**Crystals of space group Fddd: formation energy and band gap**

The table below lists the formation energy and band gap of 16 crystals of space group Fddd, all calculated with PBEsol in VASP 6.6.1.

```
crystal,formation energy (eV/atom),band gap (eV)
VSn2,-0.140,0.00
TaGe2,-0.263,0.00
VSi2,-0.568,0.00
NbSn2,-0.222,0.00
Co2B,-0.306,0.00
AgAuSe,0.027,0.00
Cd2Co,0.190,0.00
HfSi2,-0.616,0.00
Rb2Pd3Te4,-0.614,0.40
K2VAgTe4,-0.529,0.56
Rb2Pd3Se4,-0.709,0.86
Cs2Pd3Se4,-0.746,1.04
Ag2SO4,-0.910,1.07
Rb2Pd3S4,-0.771,1.24
Cs2NaTaS4,-1.230,2.78
BiOF,-1.854,2.87
```

Most crystals with a higher formation energy show a smaller band gap, but this holds as a tendency rather than a rule. An example that breaks the trend is K2VAgTe4, which has a higher formation energy than HfSi2 (−0.529 eV/atom and −0.616 eV/atom) but a band gap that is larger (0.56 eV and 0.00 eV). The formation energy spans the range from −1.854 eV/atom for BiOF to 0.190 eV/atom for Cd2Co. Of the crystals in the table, 3 contain sulfur. Their mean formation energy is −0.970 eV/atom, while the others have a mean of −0.488 eV/atom.